**Calculated minimum direct gap and formation energy for crystals that contain selenium**

For 14 crystals that contain selenium, minimum direct gap and formation energy were calculated with rVV10 using VASP and are tabulated below. The mean atomic mass is not calculated but follows from the formula.

```
crystal            mean atomic mass (u)  minimum direct gap (eV)  formation energy (eV/atom)
Zr3SeS5 (R3)                         57                    1.264                       -1.63
Hf2SeS3 (Cm)                         89                    0.879                       -1.60
Sc2TeSe2 (R-3m)                      75                    1.346                       -1.45
SiSeS (P3m1)                         46                    1.306                       -0.38
MoTeSe (P-3m1)                      101                    1.121                       -0.35
GeBi3SbSe7 (P3m1)                   115                    0.155                       -0.34
ZnSiSe3 (Cm)                         66                    0.341                       -0.33
W2TeSe3 (Imm2)                      122                    0.921                       -0.31
GaGe2BiSe5 (P3m1)                    91                    0.410                       -0.31
InBiTe2Se (R3m)                     132                    0.470                       -0.29
Ge7SnSe8 (Cm)                        79                    0.859                       -0.29
GeSnTeSe (Pm)                        99                    0.418                       -0.25
GeSb2Se4 (R3m)                       90                    0.317                       -0.25
WMo3Se12 (Pm)                        89                    0.329                       -0.07
```

- The formation energy is highest for WMo3Se12 (-0.07 eV/atom) and lowest for Zr3SeS5 (-1.63 eV/atom).
- Where the minimum direct gap is larger, the formation energy is mostly lower.
- The trend does not hold for GeSnTeSe and GeBi3SbSe7. GeSnTeSe has the larger minimum direct gap, 0.418 eV against 0.155 eV, but its formation energy is higher, -0.25 eV/atom against -0.34 eV/atom.
- Likewise, Ge7SnSe8 has a larger minimum direct gap than ZnSiSe3 (0.859 eV against 0.341 eV), and its formation energy (-0.29 eV/atom) is nonetheless higher than that of ZnSiSe3 (-0.33 eV/atom).
- The 3 crystals that contain sulfur have a mean formation energy of -1.20 eV/atom, the others one of -0.39 eV/atom.